Films that contain niobium: ionisation energy and minimum direct gap

Below are 11 films that contain niobium with their ionisation energy and minimum direct gap. The values come from calculations with HSE06@PBE, run in GPAW. Relaxation of the structures was done earlier, with PBE.

| crystal | crystal structure | film | ionisation energy (eV) | minimum direct gap (eV) |
|---|---|---|---|---|
| YNbO4(001) | P2/c | 8.0 Å | 8.414 | 5.68 |
| Li2TaNbO6(11-20) | R-3 | 7.8 Å | 8.107 | 4.63 |
| NbBO4(110) | I4_1/amd | 4.4 Å | 9.065 | 4.56 |
| NbBiO4(010) | P2/c | 17.2 Å | 7.693 | 3.92 |
| NbNO(110) | I4_1md | 4.2 Å | 6.457 | 2.63 |
| NbGaO4(100) | Cmmm | 9.8 Å | 8.076 | 2.27 |
| LiNbO2(11-20) | P6_3/mmc | 7.3 Å | 3.176 | 0.89 |
| NaNbS2(10-10) | P6_3/mmc | 5.9 Å | 4.321 | 0.79 |
| LiNbS2(11-20) | P6_3/mmc | 6.7 Å | 4.080 | 0.64 |
| NbGaC2(10-10) | P6_3mc | 5.9 Å | 3.602 | 0.61 |
| NbN(110) | I4_1md | 7.2 Å | 2.802 | 0.45 |

The minimum direct gap ranges from 0.45 eV for NbN(110) to 5.68 eV for YNbO4(001). The ionisation energy and the minimum direct gap tend to rise together. A higher ionisation energy mostly goes with a larger minimum direct gap.

One exception is LiNbS2(11-20). It has a higher ionisation energy than LiNbO2(11-20) (4.080 eV against 3.176 eV), but a smaller minimum direct gap (0.64 eV against 0.89 eV). The ionisation energy of Li2TaNbO6(11-20) is 8.107 eV, that of NbGaO4(100) is 8.076 eV. These are almost equal. The minimum direct gap, however, is 4.63 eV for Li2TaNbO6(11-20) and 2.27 eV for NbGaO4(100). The 7 crystals that contain oxygen have a mean minimum direct gap of 3.51 eV. The others have a mean of 0.62 eV.